Effective hole mass, effective electron mass and band gap of crystals of four elements

9 crystals of four elements with their effective hole mass, effective electron mass and band gap, calculated with PBEsol in VASP.

| crystal | hole mass (mₑ) | electron mass (mₑ) | band gap (eV) |
|---|---|---|---|
| SrLi2SiO4 (P3_121) | 3.279 | 0.596 | 4.7 |
| SrLi4Se2I2 (P4/mmm) | 0.658 | 0.546 | 2.0 |
| SrMgHf2O6 (I-42m) | 1.069 | 0.411 | 3.7 |
| LiAl3As2Se2 (P-4m2) | 0.401 | 0.356 | 1.8 |
| Al3B2As2P3 (R3m) | 0.340 | 0.353 | 0.3 |
| CaMgGe4O10 (P1) | 3.900 | 0.331 | 2.6 |
| LaCuTeS (P2_1/c) | 0.265 | 0.259 | 0.3 |
| MgCd5Se3S3 (Pm) | 0.267 | 0.106 | 0.9 |
| AlGa6As3P4 (R3m) | 0.182 | 0.099 | 1.0 |

- Effective electron mass is largest for SrLi2SiO4 (0.596 mₑ) and smallest for AlGa6As3P4 (0.099 mₑ).
- Mostly, a crystal with a larger effective electron mass also has a larger effective hole mass.
- Against the trend, SrLi4Se2I2 has a larger effective electron mass than CaMgGe4O10, 0.546 mₑ against 0.331 mₑ, while its effective hole mass of 0.658 mₑ is smaller than the 3.900 mₑ of CaMgGe4O10.
- For the 3 crystals that contain strontium, the mean effective electron mass is 0.518 mₑ, compared with 0.251 mₑ for the rest.